### On the net spin moment per atom, mean nearest-neighbour distance and surface energy of films with (101) faces

Listed below are the net spin moment per atom, mean nearest-neighbour distance and surface energy of 12 films with (101) faces, each of them calculated at the PBE level with VASP 6.6.1.

```
crystal        crystal structure    film  net moment per atom (μB)  mean nearest-neighbour distance (Å)  surface energy (J/m²)
CaCo2As2(101)             I4/mmm   3.7 Å                     0.000                                2.372                    0.9
KNi2S2(101)               I4/mmm  11.0 Å                     0.244                                2.416                    0.3
Ce2BiO2(101)              I4/mmm   3.9 Å                     0.247                                2.403                    0.7
Ce2TeO2(101)              I4/mmm   3.9 Å                     0.400                                2.397                    0.7
Ni2Pd(101)                I4/mmm  12.9 Å                     0.577                                2.472                    1.8
CrSb2(101)                I4/mcm   8.6 Å                     0.798                                2.753                    0.6
BaCr2As2(101)             I4/mmm   7.8 Å                     1.205                                2.610                    0.9
LaMn2Si2(101)             I4/mmm   3.8 Å                     1.226                                2.497                    1.7
BaMn2P2(101)              I4/mmm   3.6 Å                     1.250                                2.430                    1.1
LaMn2Ge2(101)             I4/mmm   3.8 Å                     1.306                                2.561                    1.4
EuCo2Si2(101)             I4/mmm  10.9 Å                     1.372                                2.377                    1.8
FeNi(101)                 P4/mmm  10.3 Å                     1.677                                2.483                    2.1
```

- In most cases, a crystal whose surface energy is higher than that of another also has the larger net spin moment per atom of the two, though some pairs depart from this pattern.
- CaCo2As2(101) runs against this tendency: its surface energy of 0.9 J/m² is higher than that of CrSb2(101) (0.6 J/m²), yet its net spin moment per atom, 0.000 μB, is smaller than the 0.798 μB found for CrSb2(101).
- Another case runs against the trend. Although the surface energy of Ni2Pd(101) is higher than that of BaMn2P2(101) (1.8 J/m² versus 1.1 J/m²), the net spin moment per atom of Ni2Pd(101) is smaller, at 0.577 μB compared with 1.250 μB.